This table holds outward shift of the neighbours and maximum shift of a host atom for 8 phosphorus vacancies in crystals that contain phosphorus, all calculated in UPET at the PET-OMAD-S level.

| crystal | crystal structure | defect | mean outward shift of neighbours (Å) | max. shift of a host atom (Å) |
|---|---|---|---|---|
| Y3InP4 | Pm-3m | P vacancy (next to 6 Y), cell of 31 atoms | 0.083 | 0.1 |
| CaCuP | P6_3/mmc | P vacancy, cell of 23 atoms | 0.050 | 0.0 |
| NbP | I4_1md | P vacancy, cell of 35 atoms | 0.007 | 0.0 |
| Ga3SbP2 | P3m1 | P vacancy (site 2 of 2), cell of 23 atoms | -0.236 | 0.5 |
| In7As2P5 | C2 | P vacancy (site 3 of 3), cell of 27 atoms | -0.241 | 0.4 |
| In2AsP | P-4m2 | P vacancy, cell of 31 atoms | -0.242 | 0.2 |
| SiP | – | P vacancy (site 1 of 3), sheet, cell of 35 atoms | -0.281 | 0.7 |
| GaP | R-3m | P vacancy, +0.75% biaxial strain in the (0001) plane, cell of 27 atoms | -0.285 | 0.6 |

Outward shift of the neighbours is largest for the P vacancy in Y3InP4, at 0.083 Å, and smallest for the P vacancy in GaP, at -0.285 Å. In most pairs of crystals, the one with the larger outward shift of the neighbours has the smaller maximum shift of a host atom. The P vacancy in Ga3SbP2 and the P vacancy in In2AsP break the pattern. Outward shift of the neighbours: -0.236 Å for the P vacancy in Ga3SbP2, -0.242 Å for the P vacancy in In2AsP. Maximum shift of a host atom: 0.5 Å for the P vacancy in Ga3SbP2, 0.2 Å for the P vacancy in In2AsP, so the maximum shift of a host atom of the P vacancy in Ga3SbP2 is larger.